Calculated band gap, transverse speed of sound, volume per atom and density of crystals of three elements

The following table summarises the band gap, transverse speed of sound, volume per atom and density obtained so far for 7 crystals of three elements. Every value comes from a calculation with PW91, run in Quantum ESPRESSO.

```
crystal         structure  band gap (eV)  transverse speed of sound (km/s)  volume per atom (Å³)  density (g/cm³)
Ti4C3N              Pm-3m          0.000                             6.242                 10.00             5.01
CaTiO3   cubic perovskite          1.890                             5.201                 11.68             3.86
SrTiO3   cubic perovskite          1.842                             4.681                 12.18             5.00
PbTiO3   cubic perovskite          1.669                             3.373                 12.45             8.08
BaTiO3   cubic perovskite          1.779                             4.247                 12.97             5.97
ScNiBi       half-Heusler          0.182                             2.507                 20.37             8.49
YNiBi        half-Heusler          0.199                             2.368                 22.74             8.68
```

The table suggests that a larger volume per atom goes, more often than not, with a lower transverse speed of sound. This tendency does not hold everywhere. BaTiO3 has a larger volume per atom than PbTiO3 (12.97 Å³ against 12.45 Å³), yet its transverse speed of sound of 4.247 km/s is higher than the 3.373 km/s of PbTiO3.